For 10 point defects in crystals that contain tellurium, the table lists substitution energy, change in volume per atom and distance to the site's neighbours. These are calculated values, obtained with PBEsol in VASP.

\begin{tabular}{lrrrrr}
\hline
crystal & crystal structure & defect & substitution energy (eV) & change in volume (\%) & mean distance to neighbours (Å) \\
\hline
Zn6TeSe3S2 & P3m1 & P-doped, cell of 36 atoms & 1.6 & -0.93 & 2.2877 \\
Zn6TeSeS4 & P3m1 & Sb-doped, cell of 48 atoms & 1.0 & -0.50 & 2.5317 \\
ZnCd2HgTe4 & P3m1 & As-doped, cell of 32 atoms & 0.9 & -1.67 & 2.5299 \\
HgZnTe2 & P3m1 & As-doped, cell of 36 atoms & 0.9 & -1.94 & 2.4574 \\
Hg4Te3S & P-43m & P-doped, cell of 32 atoms & 0.8 & -2.43 & 2.4691 \\
Hg2TeSe & P3m1 & Au-doped, cell of 36 atoms & 0.8 & -1.19 & 2.6119 \\
Zn2BeHgTe4 & Pmm2 & Br-doped, cell of 32 atoms & 0.5 & 0.65 & 2.7410 \\
MgPb2Te2Se & P3m1 & In-doped, cell of 24 atoms & 0.4 & -0.99 & 3.1239 \\
Pt4TeSe4S3 & P3m1 & Br-doped, cell of 36 atoms & 0.3 & 1.10 & 2.6625 \\
ZnCuAgSiTe4 & I-4 & Ge-doped, cell of 32 atoms & 0.0 & 0.64 & 2.6406 \\
\hline
\end{tabular}

On the whole, crystals with a higher substitution energy have a smaller distance to the site's neighbours, though not without exceptions. There are exceptions, such as Sb-doped Zn6TeSeS4 compared with P-doped Hg4Te3S. The substitution energy is higher for Sb-doped Zn6TeSeS4, at 1.0 eV rather than 0.8 eV, and yet the distance to the site's neighbours is larger, at 2.5317 Å rather than 2.4691 Å. Br-doped Zn2BeHgTe4 is another exception: its substitution energy is higher than that of Ge-doped ZnCuAgSiTe4 (0.5 eV against 0.0 eV), yet its distance to the site's neighbours is larger (2.7410 Å against 2.6406 Å). All defects here are neutral, with energies given for exchange of atoms with the pure elements.